9 point defects in crystals that contain oxygen with their maximum gap near the Fermi level and maximum atomic spin moment, calculated with DD-r2SCANH in the unnamed code. Before these calculations, all structures were relaxed with HSE06.

```
crystal,crystal structure,defect,max. gap near the Fermi level (eV),max. spin moment of an atom (μB)
MgVO3,Cmcm,"S-doped, cell of 40 atoms",4.87,1.0
Ga2O3,C2/m,"Cu-doped, cell of 30 atoms",3.16,1.1
In2O3,R-3c,"P-doped, cell of 30 atoms",1.53,0.5
Al2O3,Pbcn,"Hg-doped, cell of 40 atoms",4.58,0.3
ZrO2,Pca2_1,"Ca-doped, cell of 24 atoms",3.14,0.7
NbGaO4,C2/m,25% Zn,3.21,0.8
Li2O,antifluorite,"Cd-doped, cell of 48 atoms",4.52,0.1
ZrSiO4,I4_1/amd,"B-doped, cell of 48 atoms",5.25,0.2
ZnGeO3,R3c,"P-doped, cell of 40 atoms",3.01,0.4
```

Maximum gap near the Fermi level ranges from 1.53 eV for P-doped In2O3 to 5.25 eV for B-doped ZrSiO4. Maximum gap near the Fermi level and maximum atomic spin moment show no clear relation in this table. Similar maximum gap near the Fermi level, different maximum atomic spin moment: Cu-doped Ga2O3 has 3.16 eV and 1.1 μB, Ca-doped ZrO2 has 3.14 eV and 0.7 μB.